# Calculated band gap and formation energy in crystals of space group R-3m that contain oxygen

Each row holds one of 10 crystals of space group R-3m that contain oxygen. The columns give band gap and formation energy. The values come from calculations with PBE in the unnamed code.

| crystal | band gap (eV) | formation energy (eV/atom) |
|---|---|---|
| AuBO2 | 0.000 | -0.4842 |
| Mg3ZnO4 | 3.127 | -2.3310 |
| K2Sn2O3 | 1.238 | -1.4291 |
| Mn3SnO | 0.000 | -0.2930 |
| AuAsO2 | 0.293 | -0.4166 |
| LaCuO2 | 2.494 | -2.3132 |
| AuSbO2 | 0.000 | -0.5707 |
| Mn3Fe3O8 | 0.000 | -1.2942 |
| MgCdO2 | 1.313 | -1.7939 |
| AuPO2 | 0.000 | -0.2565 |

One element moves down its group in AuPO2 0.000 eV, AuAsO2 0.293 eV, AuSbO2 0.000 eV. The band gap does not change monotonically. A larger band gap mostly goes with a lower formation energy. This is a tendency, not a strict rule.

The tendency fails for AuAsO2 and Mn3Fe3O8. The band gap is 0.293 eV for AuAsO2 and 0.000 eV for Mn3Fe3O8. The formation energy is -0.4166 eV/atom for AuAsO2 and -1.2942 eV/atom for Mn3Fe3O8, so that of AuAsO2 is higher. Crystals that contain gold number 4. Their band gap averages 0.073 eV. The rest average 1.362 eV.